We run PBE calculations in GPAW on 13 crystals of three elements and collect their density and volume per atom in the table below. We don't compute the mean atomic mass. It follows directly from the chemical formula.

<table>
<tr><th>crystal</th><th>mean atomic mass (u)</th><th>density (g/cm³)</th><th>volume per atom (Å³)</th></tr>
<tr><td>Be5Al4Fe2 (C2/m)</td><td>24.06</td><td>3.50</td><td>11.42</td></tr>
<tr><td>CsRbF2 (R-3m)</td><td>64.09</td><td>4.08</td><td>26.09</td></tr>
<tr><td>Zr3TiSe8 (Amm2)</td><td>79.44</td><td>4.48</td><td>29.45</td></tr>
<tr><td>ZrHfS4 (Cmmm)</td><td>66.33</td><td>4.76</td><td>23.15</td></tr>
<tr><td>NaSn2As2 (R-3m)</td><td>82.05</td><td>5.10</td><td>26.70</td></tr>
<tr><td>NbNO (I4_1md)</td><td>40.97</td><td>5.12</td><td>13.30</td></tr>
<tr><td>Ga2SbAs (P3m1)</td><td>84.03</td><td>5.18</td><td>26.94</td></tr>
<tr><td>GaIn3Sb4 (Cm)</td><td>112.65</td><td>5.42</td><td>34.51</td></tr>
<tr><td>Ga2AsN (P-4m2)</td><td>57.09</td><td>5.46</td><td>17.37</td></tr>
<tr><td>Y2In8Co (P4/mmm)</td><td>105.03</td><td>7.44</td><td>23.43</td></tr>
<tr><td>Pb3Te2S (P-3m1)</td><td>151.48</td><td>7.80</td><td>32.25</td></tr>
<tr><td>AlIrMo6 (Pm-3)</td><td>99.36</td><td>10.70</td><td>15.43</td></tr>
<tr><td>HfTaC2 (P4/nmm)</td><td>95.87</td><td>13.40</td><td>11.88</td></tr>
</table>

The density runs from 3.50 g/cm³ for Be5Al4Fe2 up to 13.40 g/cm³ for HfTaC2. Density and mean atomic mass tend to move together here: a higher density usually comes with a higher mean atomic mass. Compare Ga2AsN with NaSn2As2. With 5.46 g/cm³ against 5.10 g/cm³, Ga2AsN has the higher density, yet its mean atomic mass of 57.09 u comes out lower than the 82.05 u we find for NaSn2As2. Compare NaSn2As2 with Ga2AsN. The atoms of NaSn2As2 are heavier, but each one also gets more space: 26.70 Å³ against 17.37 Å³. Since density is the mean atomic mass divided by the volume per atom, that extra space is what makes NaSn2As2 the less dense one. NbNO and Zr3TiSe8 break the pattern too: NbNO has the higher density (5.12 g/cm³ against 4.48 g/cm³), yet its mean atomic mass is lower, 40.97 u against 79.44 u. The volume per atom settles it: 29.45 Å³ for Zr3TiSe8 and 13.30 Å³ for NbNO. Density divides the mean atomic mass by that volume, so even with heavier atoms, Zr3TiSe8 ends up the less dense of the two.